Calculated volumes per atom of crystals of three elements

For 7 crystals of three elements, the table reports volumes per atom as obtained from calculations with PET-OMAD-S+D3(BJ). These calculations were carried out in UPET 0.3.1. The mean atomic mass is not a calculated result. It follows directly from the chemical formula.

```json
[
  {"crystal": "Bi2Te2S", "structure": "R3m", "mean atomic mass (u)": 141.04, "volume per atom (Å³)": 28.834},
  {"crystal": "In2CdSe4", "structure": "P-42m", "mean atomic mass (u)": 93.99, "volume per atom (Å³)": 26.908},
  {"crystal": "Cu3BiS3", "structure": "R-3", "mean atomic mass (u)": 70.83, "volume per atom (Å³)": 17.128},
  {"crystal": "TaVO5", "structure": "I4mm", "mean atomic mass (u)": 44.56, "volume per atom (Å³)": 16.811},
  {"crystal": "WMoS4", "structure": "Pmma", "mean atomic mass (u)": 68.01, "volume per atom (Å³)": 16.398},
  {"crystal": "Zr3Ge3N8", "structure": "P-6", "mean atomic mass (u)": 43.12, "volume per atom (Å³)": 14.262},
  {"crystal": "Al3InO6", "structure": "R32", "mean atomic mass (u)": 29.18, "volume per atom (Å³)": 9.402}
]
```

At 28.834 Å³, the volume per atom of Bi2Te2S is the largest in the set. At 9.402 Å³, that of Al3InO6 is the smallest. In most cases, a larger volume per atom goes with a higher mean atomic mass. TaVO5 runs against this tendency when compared with WMoS4. Its volume per atom is larger, with 16.811 Å³ as opposed to 16.398 Å³. Its mean atomic mass, however, is lower, with 44.56 u as opposed to 68.01 u.